Calculations with TM in VASP 6.6.1 yield the formation energy and mean nearest-neighbour distance of the 9 crystals of three elements in the table. The mean atomic mass comes from the formula, not from the calculations.

| crystal | formation energy (eV/atom) | mean atomic mass (u) | mean nearest-neighbour distance (Å) |
|---|---|---|---|
| W6Si2Ge (P-62m) | −0.0035 | 137 | 2.578 |
| GaBP2 (P3m1) | −0.1137 | 36 | 2.093 |
| InAuS2 (I-42d) | −0.2205 | 94 | 2.490 |
| MgWSe4 (P2/c) | −0.4243 | 87 | 2.456 |
| NiPd2Sn (P4/mmm) | −0.4462 | 98 | 2.753 |
| In2Se2S (Cm) | −0.5354 | 84 | 2.535 |
| Zn3CdO4 (P-4m2) | −1.3011 | 47 | 2.013 |
| Sc2AsS (R-3m) | −1.7431 | 49 | 2.659 |
| HfTiO4 (I4_1md) | −3.3449 | 48 | 1.978 |

Where the mean atomic mass is higher, the mean nearest-neighbour distance is mostly larger too. An exception is InAuS2: its mean atomic mass is higher than that of Sc2AsS (94 u against 49 u), yet its mean nearest-neighbour distance is smaller (2.490 Å against 2.659 Å).